### Maximum zone-centre phonon frequency without LO shift and lattice parameter a of selected crystals with the cubic perovskite structure

Below are 7 crystals with the cubic perovskite structure with their maximum zone-centre phonon frequency without LO shift and lattice parameter a. The values come from PET-MAD-S 1.6+D3(BJ) calculations in UPET 0.3.1.

| crystal | max. phonon at Γ, no LO shift (cm⁻¹) | a (Å) |
|---|---|---|
| CsPbI3 | 88.32 | 6.2996 |
| CsCaCl3 | 283.84 | 5.3724 |
| CsCdF3 | 390.08 | 4.4563 |
| NaCdF3 | 491.89 | 4.3294 |
| BaZrO3 | 494.27 | 4.1904 |
| BaSnO3 | 621.84 | 4.1183 |
| KNbO3 | 454.32 | 3.9893 |

The maximum zone-centre phonon frequency without LO shift ranges from 88.32 cm⁻¹ for CsPbI3 to 621.84 cm⁻¹ for BaSnO3. Crystals with a higher maximum zone-centre phonon frequency without LO shift mostly have a smaller lattice parameter a. Compare BaZrO3 with KNbO3: the maximum zone-centre phonon frequency without LO shift is 494.27 cm⁻¹ and 454.32 cm⁻¹ respectively, so BaZrO3 has the higher maximum zone-centre phonon frequency without LO shift, yet its lattice parameter a is larger (4.1904 Å against 3.9893 Å).